Computed density and volume per atom of selected crystals that contain selenium

For this report I calculated the density and volume per atom of 16 crystals that contain selenium, using PBEsol in GPAW 26.7.0, and the results are gathered in the table below. The mean atomic mass is fixed by the formula, so it is not one of the calculated results.

<table>
<tr><th>crystal</th><th>mean atomic mass (u)</th><th>density (g/cm³)</th><th>volume per atom (Å³)</th></tr>
<tr><td>Ti2FeSeS2 (C2)</td><td>49.11</td><td>5.51</td><td>14.8</td></tr>
<tr><td>ZrCdAu6Se6 (R3)</td><td>132.81</td><td>9.13</td><td>24.2</td></tr>
<tr><td>Zn3HgSe4 (P-43m)</td><td>89.08</td><td>6.19</td><td>23.9</td></tr>
<tr><td>MnGe3TeSe3 (P4/mmm)</td><td>79.67</td><td>6.04</td><td>21.9</td></tr>
<tr><td>ZnSe2C2 (Pc)</td><td>49.47</td><td>5.45</td><td>15.1</td></tr>
<tr><td>Cs2SnSe3 (C2/m)</td><td>103.57</td><td>4.38</td><td>39.3</td></tr>
<tr><td>InCuSeS (I2_12_12_1)</td><td>72.35</td><td>5.36</td><td>22.4</td></tr>
<tr><td>AlSbSe2O2 (Cmmm)</td><td>56.45</td><td>5.56</td><td>16.9</td></tr>
<tr><td>HfSe (WC type)</td><td>128.73</td><td>11.35</td><td>18.8</td></tr>
<tr><td>Ga2Tl2Te3Se (Pma2)</td><td>126.25</td><td>7.39</td><td>28.4</td></tr>
<tr><td>In3SbTe3Se3 (Cm)</td><td>108.59</td><td>6.35</td><td>28.4</td></tr>
<tr><td>Mn2SeS (R-3m)</td><td>55.23</td><td>5.35</td><td>17.1</td></tr>
<tr><td>LiLu4AlSe8 (F-43m)</td><td>97.54</td><td>6.41</td><td>25.3</td></tr>
<tr><td>In2AgBiSe2 (I-4m2)</td><td>117.41</td><td>6.39</td><td>30.5</td></tr>
<tr><td>YSeF (R-3m)</td><td>62.29</td><td>4.90</td><td>21.1</td></tr>
<tr><td>Sr2Cu2SeOF2 (P4mm)</td><td>54.41</td><td>5.83</td><td>15.5</td></tr>
</table>

The density ranges from 4.38 g/cm³ for Cs2SnSe3 up to 11.35 g/cm³ for HfSe. There is a general tendency for the density to be higher where the mean atomic mass is higher. One exception concerns Cs2SnSe3 and Sr2Cu2SeOF2. The mean atomic mass is higher for Cs2SnSe3 (103.57 u) than for Sr2Cu2SeOF2 (54.41 u), while the density of Cs2SnSe3, at 4.38 g/cm³, is lower than that of Sr2Cu2SeOF2, at 5.83 g/cm³. Although the atoms of Cs2SnSe3 are heavier, it is the less dense of the two because they take up more room, with a volume per atom of 39.3 Å³ compared with 15.5 Å³ for Sr2Cu2SeOF2. Density is the mean atomic mass divided by the volume per atom, so this fully accounts for the difference. HfSe and Ga2Tl2Te3Se have almost the same mean atomic mass (128.73 u and 126.25 u), but their density differs clearly, at 11.35 g/cm³ and 7.39 g/cm³.